Listed are 8 crystals that contain antimony with their shear modulus, band gap and density, as calculated by WC in SIESTA.

| crystal | structure | shear modulus (GPa) | band gap (eV) | density (g/cm³) |
|---|---|---|---|---|
| ZnCdSn2Sb4 | I-4 | 19 | 0.00 | 5.6 |
| InSb | zinc blende | 21 | 0.00 | 5.6 |
| GaIn3Sb4 | P-43m | 22 | 0.00 | 5.6 |
| ZnAlSbSe | R3m | 26 | 0.20 | 4.6 |
| In3SbP2 | I-4m2 | 26 | 0.00 | 5.1 |
| CdCoSb4 | P2_1/c | 28 | 0.00 | 7.8 |
| GaAlSb2 | P3m1 | 29 | 0.15 | 4.8 |
| SrBiSbO6 | P312 | 39 | 1.31 | 6.1 |

The shear modulus is highest for SrBiSbO6, with 39 GPa, and lowest for ZnCdSn2Sb4, with 19 GPa. A general tendency is seen: as the shear modulus becomes higher, the band gap mostly becomes larger too. One departure from this is found for CdCoSb4 compared with ZnAlSbSe. The shear modulus is higher for CdCoSb4 (28 GPa against 26 GPa), but the band gap is smaller (0.00 eV against 0.20 eV).